### Work function and density of states near the Fermi level in films with (101) faces, computed values

For 7 films with (101) faces, work function and density of states near the Fermi level were computed using r2SCAN+rVV10 in VASP, and the results are collected below. Relaxation of the structures was done separately, with r2SCAN, before the runs listed here.

| crystal | crystal structure | film | work function (eV) | DOS within 0.2 eV of the Fermi level (states/eV per atom) |
|---|---|---|---|---|
| Zr2Fe(101) | I4/mcm | 10.4 Å | 3.876 | 1.093 |
| Cr2In(101) | I4/mmm | 8.6 Å | 3.752 | 0.656 |
| ZrH(101) | P4_2/mmc | 10.8 Å | 4.000 | 0.664 |
| BaRu2As2(101) | I4/mmm | 11.8 Å | 4.247 | 0.572 |
| Cd(101) | I4/mmm | 13.9 Å | 4.319 | 0.388 |
| RhPb2(101) | I4/mcm | 11.0 Å | 4.097 | 0.590 |
| BaRh2As2(101) | I4/mmm | 11.5 Å | 4.117 | 0.471 |

Between Cr2In(101) (3.752 eV) and Cd(101) (4.319 eV) lies the whole spread of work function in this table. In general, the density of states near the Fermi level falls as the work function rises, with a few departures. Compare Zr2Fe(101) with Cr2In(101). The work function of Zr2Fe(101) is 3.876 eV, that of Cr2In(101) 3.752 eV, and yet the density of states near the Fermi level of Zr2Fe(101) (1.093 states/eV per atom) is higher than that of Cr2In(101) (0.656 states/eV per atom).